Crystals of space group R3 that contain oxygen compared by band gaps

Collected here are 9 crystals of space group R3 that contain oxygen together with their band gaps, as calculated in Quantum ESPRESSO with WC. The calculations use crystal structures that had already been relaxed with another method, PBEsol. The mean atomic mass needs no calculation of the crystal, since it follows from the formula alone.

| crystal | mean atomic mass (u) | band gap (eV) |
|---|---|---|
| Na5Li3HfO6 | 27 | 3.14 |
| Li2NbBiO6 | 41 | 1.56 |
| NaLiNb2O6 | 31 | 3.15 |
| MnAlBi2O6 | 60 | 0.00 |
| ScAl2InO6 | 31 | 3.69 |
| LuGa2InO6 | 53 | 2.50 |
| ScGa2InO6 | 40 | 2.75 |
| Ga3InO6 | 42 | 2.08 |
| Ti2CdNiO6 | 36 | 1.10 |

The band gap and the mean atomic mass largely run against each other: a larger band gap usually comes with a lower mean atomic mass. One exception is LuGa2InO6, which has a larger band gap than Ti2CdNiO6 (2.50 eV against 1.10 eV) but a higher mean atomic mass (53 u against 36 u). Of the crystals in the table, ScAl2InO6 has the largest band gap, at 3.69 eV, while MnAlBi2O6 has the smallest, at 0.00 eV.